We ran EAM calculations in LAMMPS on 13 crystals of three elements and collected their elastic constant C33, longitudinal speed of sound and elastic constant C11 in the table below.

```
crystal,structure,C33 (GPa),longitudinal speed of sound (km/s),C11 (GPa)
CoPdPt,P3m1,356.86,4.768,356.4
Co3NiPt,P3m1,310.67,4.466,228.0
CoNi2Pt,R-3m,286.75,4.492,282.6
Ni2PdPt,R-3m,282.79,4.324,270.2
AlCoPt2,R3m,270.73,4.495,307.6
CoCu3Pt2,P3m1,233.93,3.897,248.8
Co7Pd6Pt,P4/mmm,230.66,4.997,299.6
Fe5Co4Pd,P4/m,221.75,5.578,281.9
Co6NiPt,P4/mmm,217.10,4.861,221.7
Fe2PdPt,P4/mmm,199.34,4.504,256.1
Ti2NiW,P4/mmm,188.93,5.259,227.1
Fe2Co3Pt3,P4mm,184.79,4.269,288.9
Al3CuPt,P3m1,130.79,3.816,108.4
```

The longitudinal speed of sound ranges from 3.816 km/s for Al3CuPt up to 5.578 km/s for Fe5Co4Pd. Do not look for a trend between the elastic constant C11 and the longitudinal speed of sound here, because the table does not show one.